Fermi velocity and density for crystals that contain nickel

For 11 crystals that contain nickel we ran PBEsol calculations in VASP 6.6.1. The table shows the resulting Fermi velocity and density.

\begin{tabular}{lrrr}
\hline
crystal & structure & mean Fermi velocity (×10⁵ m/s) & density (g/cm³) \\
\hline
NiHgO2 & R-3m & 3.1 & 9.859 \\
Fe2Ni & P-3m1 & 2.9 & 8.592 \\
ZnInNiBi & P3m1 & 8.2 & 9.365 \\
CrNiSb & half-Heusler & 3.4 & 7.914 \\
FeNiN & P4/mmm & 2.7 & 7.659 \\
CoNiPd & P3m1 & 3.0 & 10.337 \\
Ni3Pd & R-3m & 2.6 & 10.091 \\
Zn2NiAu & Heusler & 8.3 & 11.895 \\
Ni2PdPt & R3m & 2.8 & 13.514 \\
NiRu2Mo & P2/m & 2.9 & 11.115 \\
NiCu & I4\_1/amd & 2.1 & 9.402 \\
\hline
\end{tabular}

Knowing the Fermi velocity of one of these crystals tells you little about its density. The density ranges from 7.659 g/cm³ for FeNiN up to 13.514 g/cm³ for Ni2PdPt. Taking only the 3 crystals that contain palladium, the mean density comes to 11.314 g/cm³. The rest of the table gives 9.475 g/cm³. Compare ZnInNiBi and Zn2NiAu. Their Fermi velocity is close (8.2 ×10⁵ m/s versus 8.3 ×10⁵ m/s), while their density is not (9.365 g/cm³ versus 11.895 g/cm³).